Below are mean nearest-neighbour distances of 15 crystals of space group Pmm2. None of the values is measured. They were computed in UPET with PET-OMat-S. The mean atomic mass is not a calculated result. It follows from the formula.

```
crystal,mean atomic mass (u),mean nearest-neighbour distance (Å)
GaIn3Bi3As,140,2.8213
MnCoPdPt,104,2.6686
RhRu5,101,2.6486
BeCd2HgSe4,94,2.4753
SiGeSn2,85,2.5854
Ta2NbCrP4,79,2.4595
In2Ni3Cu3,75,2.5763
Co6PdRu,70,2.4807
Hf2TaGeO8,62,2.0092
BaSrTiPbO6,58,2.1236
AlGaIn2P4,56,2.4439
CoNiAsP,56,2.3392
MnFe3,56,2.4076
Zn4SeS3,55,2.3739
ScAlIn2N4,45,2.1845
```

Sorting by mean nearest-neighbour distance roughly sorts by mean atomic mass too. The crystals with a larger mean nearest-neighbour distance mostly show a higher mean atomic mass. Zn4SeS3 and Hf2TaGeO8 form an exception. Zn4SeS3 has a larger mean nearest-neighbour distance (2.3739 Å against 2.0092 Å). Its mean atomic mass is lower all the same (55 u against 62 u). The largest mean nearest-neighbour distance belongs to GaIn3Bi3As, at 2.8213 Å. The smallest belongs to Hf2TaGeO8, at 2.0092 Å.

Whether each crystal can be made is not shown here. Some are purely hypothetical.